### Calculated minimum direct gap, mean nearest-neighbour distance, effective electron mass and density of crystals that contain tin

Below are SCAN values of minimum direct gap, mean nearest-neighbour distance, effective electron mass and density for 7 crystals that contain tin, all calculated with VASP 6.6.1.

| crystal | structure | minimum direct gap (eV) | mean nearest-neighbour distance (Å) | electron mass (mₑ) | density (g/cm³) |
|---|---|---|---|---|---|
| Si2GeSnO8 | Cmmm | 3.285 | 1.8176 | 0.321 | 5.65 |
| HfSnO4 | Cc | 4.402 | 1.9158 | 0.910 | 3.46 |
| Si3GeSnC3 | C2 | 0.653 | 1.9866 | 0.240 | 4.67 |
| HfSnO3 | P4mm | 2.439 | 2.0789 | 0.327 | 8.28 |
| KYSn2O6 | Fm-3m | 2.421 | 2.1768 | 0.240 | 5.89 |
| ScAuSn | half-Heusler | 1.563 | 2.7792 | 0.549 | 9.06 |
| KSnAs | P6_3mc | 0.585 | 2.9183 | 0.102 | 4.10 |

KSnAs sits at the bottom of the effective electron mass range with 0.102 mₑ, and HfSnO4 at the top with 0.910 mₑ. The minimum direct gap is usually larger where the effective electron mass is larger. ScAuSn runs against this trend: its effective electron mass is larger than that of Si2GeSnO8 (0.549 mₑ against 0.321 mₑ), yet its minimum direct gap is smaller (1.563 eV against 3.285 eV).